# Table of crystals that contain potassium with maximum zone-centre phonon frequency without LO shift, band gap and mean nearest-neighbour distance

The maximum zone-centre phonon frequency without LO shift, band gap and mean nearest-neighbour distance of 7 crystals that contain potassium are given below. Each value is a calculated result. The calculations used PBEsol in GPAW 26.7.0.

\begin{tabular}{lrrr}
\hline
crystal & max. phonon at Γ, no LO shift (cm⁻¹) & band gap (eV) & mean nearest-neighbour distance (Å) \\
\hline
K2MgH2F2 (I4/mmm) & 1060.19 & 4.550 & 2.2144 \\
K2Be2BiAs (P-6m2) & 563.22 & 0.244 & 2.7355 \\
K5LiSe3 (P-62m) & 395.71 & 1.414 & 2.9117 \\
KSnPBr2 (P-6m2) & 339.51 & 0.000 & 2.7740 \\
KZnAs (P6\_3/mmc) & 245.66 & 0.415 & 2.7807 \\
KNaHgTe2 (P-4m2) & 159.68 & 0.000 & 3.0622 \\
RbKAu2 (Heusler) & 107.59 & 0.000 & 3.4241 \\
\hline
\end{tabular}

The band gap mostly grows with the maximum zone-centre phonon frequency without LO shift. A few crystals may break this pattern. An exception: K2Be2BiAs has a maximum zone-centre phonon frequency without LO shift of 563.22 cm⁻¹, above the 395.71 cm⁻¹ of K5LiSe3. Its band gap, 0.244 eV, is smaller than the 1.414 eV of K5LiSe3.

Some of these crystals exist only on paper. Whether all of them can be made is not shown by such calculations.